# Table of crystals of four elements with minimum direct gap, effective hole mass and volume per atom

The numbers below are calculated, not measured: minimum direct gap, effective hole mass and volume per atom for 12 crystals of four elements, obtained with PBEsol in VASP.

| crystal | structure | minimum direct gap (eV) | hole mass (mₑ) | volume per atom (Å³) |
|---|---|---|---|---|
| MgZnCdO3 | Imm2 | 0.713 | 0.5 | 13.2 |
| ScGa2In3N6 | Cm | 0.816 | 0.4 | 13.9 |
| Si8GeSnC10 | Pm | 1.000 | 0.6 | 11.0 |
| Al3Ga3As4P2 | Cm | 1.071 | 0.2 | 21.9 |
| Y3Sc2In3N8 | Cm | 1.143 | 0.5 | 12.9 |
| Hf2SiPbO8 | Pm | 1.421 | 2.0 | 11.6 |
| Cs2Al2Br3Cl3 | Fmm2 | 1.875 | 0.7 | 30.2 |
| Si2GeSnS8 | P2 | 1.942 | 2.2 | 27.4 |
| KLaTiO4 | I4mm | 2.041 | 2.0 | 13.4 |
| PbSbAsO6 | P-31c | 2.380 | 0.7 | 13.7 |
| Li2Ta2PbO7 | I4/mmm | 2.755 | 1.0 | 11.9 |
| Ba3CaTa2O9 | P6_3/mmc | 3.652 | 2.7 | 15.4 |

If you sort by volume per atom, Cs2Al2Br3Cl3 comes out on top with 30.2 Å³ and Si8GeSnC10 at the bottom with 11.0 Å³. In this table I can't see any clear relation between volume per atom and minimum direct gap. Among the 6 crystals that contain oxygen, the mean volume per atom is 13.2 Å³. The remaining crystals give 19.6 Å³.